### Computed data for films that contain oxygen: surface energy, mean nearest-neighbour distance, maximum atomic spin moment and ionisation energy

Listed below are the surface energy, mean nearest-neighbour distance, maximum atomic spin moment and ionisation energy of 6 films that contain oxygen. All values were calculated with HSE06 in the unnamed code.

| crystal | crystal structure | film | surface energy (J/m²) | mean nearest-neighbour distance (Å) | max. spin moment of an atom (μB) | ionisation energy (eV) |
|---|---|---|---|---|---|---|
| Mg4VO5(001) | I4/m | 8.5 Å | 1.014 | 2.087 | 2.4 | 2.84 |
| NiMoO4(110) | Cmcm | 9.4 Å | 2.222 | 1.789 | 1.8 | 6.32 |
| Ba2CuP2O8(001) | C2/m | 6.6 Å | 0.322 | 1.730 | 0.8 | 6.66 |
| MgVO3(010) | Cmcm | 10.1 Å | 0.812 | 1.807 | 0.8 | 6.66 |
| Nb2Cu3O8(001) | P-1 | 17.3 Å | 0.840 | 1.881 | 0.8 | 8.63 |
| CuWO4(001) | P2/c | 5.0 Å | 0.552 | 1.784 | 0.8 | 8.66 |

Among these crystals, NiMoO4(110) has the highest surface energy, at 2.222 J/m², and Ba2CuP2O8(001) the lowest surface energy, at 0.322 J/m². Crystals with a larger maximum atomic spin moment tend to have a higher surface energy.

One exception is Mg4VO5(001), whose maximum atomic spin moment (2.4 μB) is larger than that of NiMoO4(110) (1.8 μB) while its surface energy (1.014 J/m²) is lower than that of NiMoO4(110) (2.222 J/m²). For the 3 crystals that contain copper, the mean surface energy is 0.571 J/m², compared with 1.349 J/m² for the rest.